**Survey of band gaps across crystals of two elements**

Calculations with mBJ+SOC in VASP 6.6.1 provided the band gaps of 10 crystals of two elements, which are presented in the following table. The geometries were taken from an earlier relaxation with PBEsol. Unlike the other columns, the mean atomic mass is not a result of the calculations but is obtained from the formula of each crystal.

```
crystal,structure,band gap (eV),mean atomic mass (u)
GaAs,zinc blende,1.347,72.3
SnS,zinc blende,0.620,75.4
SnS,wurtzite,1.057,75.4
GaSb,zinc blende,0.674,95.7
ZnTe,zinc blende,2.287,96.5
Ba3Ge2,P4_32_12,0.687,111.5
InSb,zinc blende,0.236,118.3
PbS,rock salt,0.563,119.6
PbSe,rock salt,0.325,143.1
PbTe,rock salt,0.241,167.4
```

On the whole, a larger band gap is accompanied by a lower mean atomic mass. One departure from the trend concerns ZnTe and SnS (zinc blende). With 2.287 eV against 0.620 eV, ZnTe has the larger band gap, but its mean atomic mass (96.5 u) is higher than that of SnS (zinc blende) (75.4 u). A further exception concerns PbSe and InSb: PbSe has the larger band gap (0.325 eV against 0.236 eV), yet its mean atomic mass is higher than that of InSb (143.1 u against 118.3 u).